# Sheets that contain selenium and their ionisation energy and minimum direct gap

Below are 10 sheets that contain selenium. The columns give their ionisation energy and minimum direct gap. These values come from PBEsol+D3 calculations in GPAW 26.7.0. The geometry of each crystal was first relaxed with r2SCAN+D3(BJ).

| crystal | form | ionisation energy (eV) | minimum direct gap (eV) |
|---|---|---|---|
| Bi2Sb2Te5Se | 3 layers | 4.97 | 0.313 |
| GeSn2Se6 | single layer | 5.72 | 0.436 |
| As2Se3 | 2 layers | 5.10 | 0.744 |
| In2TeSe | 2 layers | 5.23 | 0.811 |
| InSe | 3 layers | 5.52 | 0.819 |
| Sn3TeSe8 | 2 layers | 5.52 | 0.835 |
| Sb4Te5Se | single layer | 4.95 | 0.846 |
| GaInSe2 | 2 layers | 5.69 | 1.067 |
| BiSbTeSe2 | single layer | 5.42 | 1.143 |
| GaIn5Te3Se3 | single layer | 5.62 | 1.493 |

Of all crystals here, GaIn5Te3Se3 has the largest minimum direct gap. Its value is 1.493 eV. The smallest minimum direct gap is that of Bi2Sb2Te5Se, at 0.313 eV. In this table, the ionisation energy and the minimum direct gap show no clear relation. Bi2Sb2Te5Se has an ionisation energy of 4.97 eV, and Sb4Te5Se one of 4.95 eV. These are nearly equal. The minimum direct gap is 0.313 eV for Bi2Sb2Te5Se but 0.846 eV for Sb4Te5Se.